The table lists the bulk modulus, density and formation energy of 17 crystals that contain selenium, all calculated with PBE in VASP.

| crystal | structure | bulk modulus (GPa) | density (g/cm³) | formation energy (eV/atom) |
|---|---|---|---|---|
| Te5Se | P2 | 19.2 | 5.8 | 0.000 |
| Ba3SiSe | Pm-3m | 21.9 | 3.7 | -0.554 |
| TlSe | zinc blende | 25.7 | 6.1 | -0.179 |
| LiGaSe2 | R3m | 30.7 | 4.0 | -0.817 |
| Mg2Cd2Te3Se | R3m | 36.7 | 4.5 | -0.711 |
| Zn2Cd2Te3Se | Pmm2 | 41.4 | 5.4 | -0.489 |
| HgCdSe2 | R3m | 43.7 | 6.4 | -0.410 |
| Cd2HgSe3 | P3m1 | 44.3 | 6.1 | -0.481 |
| Sn4TeSe3 | Pm-3m | 47.9 | 6.0 | -0.369 |
| Zn5Te3Se2 | I-4m2 | 47.9 | 5.3 | -0.541 |
| Pb2SeS | P4/mmm | 49.2 | 7.6 | -0.546 |
| Mg2SeS | P3m1 | 50.0 | 2.7 | -1.334 |
| Cd3TeSe2 | P-3m1 | 55.6 | 6.8 | -0.400 |
| Mg3ZnSe4 | Pm-3m | 63.2 | 4.6 | -1.022 |
| MgZnSe2 | P4/mmm | 65.0 | 5.1 | -0.809 |
| AsSe | rock salt | 71.2 | 5.8 | 0.115 |
| Cu2Se | antifluorite | 81.8 | 6.9 | 0.008 |

Where the formation energy was higher, the density was usually higher too. The tendency did not hold for Te5Se and Pb2SeS. Te5Se had a formation energy of 0.000 eV/atom and a density of 5.8 g/cm³, while Pb2SeS had -0.546 eV/atom and 7.6 g/cm³, so the higher formation energy came with the lower density.